## Crystals of space group P-43m, calculated shear modulus and Debye temperature

The shear modulus and Debye temperature given here for 13 crystals of space group P-43m were calculated, with PET-OMat-S as the method and UPET 0.3.1 as the code.

```json
[
  {"crystal": "Mg4MoN4", "shear modulus (GPa)": 78.3, "elastic Debye temperature (K)": 660.0},
  {"crystal": "MgBe3Te4", "shear modulus (GPa)": 25.4, "elastic Debye temperature (K)": 265.6},
  {"crystal": "Cd3HgSe4", "shear modulus (GPa)": 14.6, "elastic Debye temperature (K)": 169.4},
  {"crystal": "Cd4Te3S", "shear modulus (GPa)": 13.1, "elastic Debye temperature (K)": 162.3},
  {"crystal": "Li4Ga4SiGe3", "shear modulus (GPa)": 35.6, "elastic Debye temperature (K)": 363.7},
  {"crystal": "Rb4MoS4", "shear modulus (GPa)": 7.2, "elastic Debye temperature (K)": 157.3},
  {"crystal": "Al4AsP3", "shear modulus (GPa)": 45.0, "elastic Debye temperature (K)": 489.2},
  {"crystal": "MnCd3Te4", "shear modulus (GPa)": 11.8, "elastic Debye temperature (K)": 152.1},
  {"crystal": "Si4Ge3Sn", "shear modulus (GPa)": 45.9, "elastic Debye temperature (K)": 390.7},
  {"crystal": "SiGe4Sn3", "shear modulus (GPa)": 30.3, "elastic Debye temperature (K)": 267.8},
  {"crystal": "Sc3GaN4", "shear modulus (GPa)": 50.6, "elastic Debye temperature (K)": 501.8},
  {"crystal": "MnPtSb", "shear modulus (GPa)": 25.3, "elastic Debye temperature (K)": 195.4},
  {"crystal": "SiGe7", "shear modulus (GPa)": 45.0, "elastic Debye temperature (K)": 352.9}
]
```

The Debye temperature and the shear modulus broadly follow each other in this table: where one is higher, the other is mostly higher. An example that does not fit is Li4Ga4SiGe3, whose Debye temperature (363.7 K) is higher than that of SiGe7 (352.9 K), although its shear modulus (35.6 GPa) is lower than that of SiGe7 (45.0 GPa). The 3 crystals that contain cadmium have a mean shear modulus of 13.2 GPa, the others one of 38.9 GPa.